Calculated values of maximum gap near the Fermi level and change in volume per atom for point defects in crystals that contain sulfur

Using HSE06 in the unnamed plane-wave code, we calculated the maximum gap near the Fermi level and change in volume per atom of 17 point defects in crystals that contain sulfur, which the table below summarizes.

```
crystal      crystal structure                      defect  max. gap near the Fermi level (eV)  change in volume (%)
In2S3                     R-3c  Si-doped, cell of 30 atoms                                0.97                  -1.6
GaCuHg2S4                  I-4                      25% Ag                                1.15                  -1.5
Mg2AlAgS4                I-42m  Zn-doped, cell of 40 atoms                                3.49                  -0.7
BaLaAlS4                P2_1/m  Gd-doped, cell of 28 atoms                                2.67                  -0.6
CdCu2GeS4               Pmn2_1  Ag-doped, cell of 32 atoms                                1.76                  -0.6
SnS                       Pnma  Be-doped, cell of 32 atoms                                1.42                   0.0
PtS                   P4_2/mmc  Li-doped, cell of 32 atoms                                1.61                   0.2
Ag2HgGeTe3S                 Cm  Se-doped, cell of 32 atoms                                0.64                   0.5
ZnAg2SnS4                I-42m  Se-doped, cell of 32 atoms                                1.31                   0.8
AlGaCu2S4                I-42m                    6.25% Zn                                2.02                   1.0
AgGaS2                   I-42d                      10% In                                2.14                   1.3
CuInS2                   I-42d  Sb-doped, cell of 32 atoms                                0.98                   1.3
SnS2                     Fd-3m  Te-doped, cell of 48 atoms                                1.70                   1.4
ZnS                     P6_3mc  Te-doped, cell of 48 atoms                                2.74                   1.7
Cu2AgPS4                Pmn2_1  Au-doped, cell of 32 atoms                                2.56                   2.0
HgS                zinc blende                    6.25% Pb                                0.79                   2.4
TiS2                  I4_1/amd  Zr-doped, cell of 24 atoms                                0.35                   2.6
```

Zn-doped Mg2AlAgS4 has the largest maximum gap near the Fermi level in the table, and Zr-doped TiS2 has the smallest maximum gap near the Fermi level. Ordering the crystals by maximum gap near the Fermi level does not produce a recognizable trend in the change in volume per atom. Separating the 3 crystals that contain aluminium from the rest gives a mean maximum gap near the Fermi level of 2.73 eV for this group and 1.44 eV for the remainder. Although their maximum gap near the Fermi level is almost equal, at 0.97 eV for Si-doped In2S3 and 0.98 eV for Sb-doped CuInS2, the two differ clearly in change in volume per atom: -1.6 % against 1.3 %.